### Computed minimum direct gaps of crystals that contain phosphorus

The following 8 crystals that contain phosphorus were calculated with G0W0@PBE. The program was VASP. The table shows their minimum direct gaps. Each structure had first been relaxed with a different method, rVV10. One column differs in kind. The mean atomic mass follows from the formula and is not a calculated result.

| crystal | minimum direct gap (eV) | mean atomic mass (u) |
|---|---|---|
| SrPbPBr (Pmm2) | 2.00 | 101 |
| GaAsP2Te6 (R3) | 0.80 | 97 |
| SrPbPCl (Pmm2) | 2.08 | 90 |
| GaAsP2Se6 (R3) | 1.34 | 68 |
| SiGeP2 (P3m1) | 1.82 | 41 |
| GaB2PN2 (Cm) | 2.60 | 25 |
| BP (zinc blende) | 4.29 | 21 |
| AlB2PN2 (Cm) | 2.64 | 18 |

An inverse trend is visible. Crystals with a higher mean atomic mass mostly show a smaller minimum direct gap. SrPbPBr is an exception. Its mean atomic mass is higher than that of GaAsP2Se6 (101 u against 68 u). Yet its minimum direct gap, 2.00 eV, is larger than that of GaAsP2Se6, 1.34 eV. The mean minimum direct gap is 3.18 eV among the 3 crystals that contain boron. It is 1.61 eV among all other entries.

These calculations cannot tell us whether every crystal listed can be made. Some are known only on paper.